# Band gaps for a set of crystals with the zinc-blende structure

Using Quantum ESPRESSO 7.5 with WC, we calculated the band gaps of 10 crystals with the zinc-blende structure. The results are tabulated here. The structures used here come from relaxations with PBE. The formula alone determines the mean atomic mass listed in the table.

| crystal | band gap (eV) | mean atomic mass (u) |
|---|---|---|
| SiC | 1.3 | 20 |
| BP | 1.1 | 21 |
| AlP | 1.5 | 29 |
| GaN | 1.4 | 42 |
| TiGe | 0.2 | 60 |
| InN | 0.0 | 64 |
| InP | 0.3 | 73 |
| GeSn | 0.0 | 96 |
| TaGe | 0.0 | 127 |
| BiSb | 0.0 | 165 |

Crystals that contain germanium (3 in total) have a mean band gap of 0.1 eV, against 0.8 eV for the others. The data show a tendency for band gap to be smaller where mean atomic mass is higher. An exception is AlP, whose mean atomic mass of 29 u exceeds that of SiC (20 u), yet whose band gap (1.5 eV) is larger than that of SiC (1.3 eV).